Here we collect calculated values of the electron affinity, band gap and surface energy for 7 films that contain aluminium. Every value comes from PBEsol calculations run in Quantum ESPRESSO.

```
crystal            crystal structure    film  electron affinity (eV)  band gap (eV)  surface energy (J/m²)
AlIn2Cu3O6(100)                 C2/m   5.1 Å                     4.5            1.1                  1.338
Al2GaIn2P5(010)                   Cm   7.9 Å                     4.2            1.3                  0.810
AlGaO3(0001)                     R-3   8.8 Å                     2.9            3.7                  1.121
YScAlN3(11-20)                  P3m1   4.8 Å                     2.9            0.6                  2.557
Sc2AlN3(001)                    Immm  18.3 Å                     2.8            0.6                  2.829
AlBN2(100)                    Pmn2_1   9.9 Å                     2.3            2.9                  0.936
Sc2Al3InN6(10-10)               P31m  14.8 Å                     2.2            2.1                  1.453
```

The 3 crystals that contain scandium have a mean band gap of 1.1 eV, the others a mean of 2.2 eV. The surface energy and the band gap tend to move in opposite directions: a higher surface energy mostly goes with a smaller band gap. One case running against this is AlGaO3(0001), whose surface energy (1.121 J/m²) exceeds that of Al2GaIn2P5(010) (0.810 J/m²) while its band gap (3.7 eV) is larger than that of Al2GaIn2P5(010) (1.3 eV).